### Summary of maximum gap near the Fermi level and change in volume per atom for point defects in crystals that contain zinc

The maximum gap near the Fermi level and change in volume per atom of 8 point defects in crystals that contain zinc were calculated with GPAW at the r2SCAN level and are collected in the table.

| crystal | crystal structure | defect | max. gap near the Fermi level (eV) | change in volume (%) |
|---|---|---|---|---|
| ZnGeAs2 | I-42d | 25% Cu | 0.510 | -1.399 |
| ZnS | P6_3mc | 4.17% P | 2.425 | 0.093 |
| Zn2TeSe | P3m1 | 5.56% Al | 1.136 | 1.214 |
| ZnAl2Se4 | I-4 | 25% Ge | 1.101 | 2.321 |
| CdZnS2 | P3m1 | Mg-doped, cell of 36 atoms | 1.955 | 0.859 |
| ZnCdTe2 | R3m | 14.3% Al | 1.352 | -0.036 |
| ZnO | wurtzite | 12.5% Al | 1.316 | 0.104 |
| Li4Zn4As3P | P-43m | Cu-doped, cell of 24 atoms | 1.228 | -1.261 |

In this table there is no clear relation between change in volume per atom and maximum gap near the Fermi level.